The minimum direct gaps of 8 crystals that contain selenium were calculated with HSE06@PBE in GPAW, and the results are collected in the following table. The crystal structures used here had been relaxed beforehand with another method, PBE. Unlike the other columns, the mean atomic mass needs no calculation of this kind, since it follows from the formula.

```
crystal	minimum direct gap (eV)	mean atomic mass (u)
MgH2SeO5 (C2/c)	5.4	20.59
Mg4CdSe4S (Imm2)	3.0	55.76
MgCdSeS (Cm)	2.5	61.94
KLuTeSe (Pmm2)	2.5	105.16
CaZrSeC (P3m1)	2.1	55.57
Na3SbSe4 (I-43m)	1.9	63.33
BiSbSe3 (Cc)	1.6	113.53
Cd3SeS2 (P3m1)	1.5	80.05
```

Of all the crystals in the table, MgH2SeO5 has the largest minimum direct gap, 5.4 eV, and Cd3SeS2 the smallest, 1.5 eV. As a rule, though not without exceptions, a higher mean atomic mass goes together with a smaller minimum direct gap in this table. A case that runs against it is KLuTeSe, whose mean atomic mass of 105.16 u exceeds the 63.33 u of Na3SbSe4, while its minimum direct gap of 2.5 eV is larger than the value for Na3SbSe4, 1.9 eV. Taking the 3 crystals that contain magnesium as one group, we find a mean minimum direct gap of 3.6 eV, and for all other crystals 1.9 eV.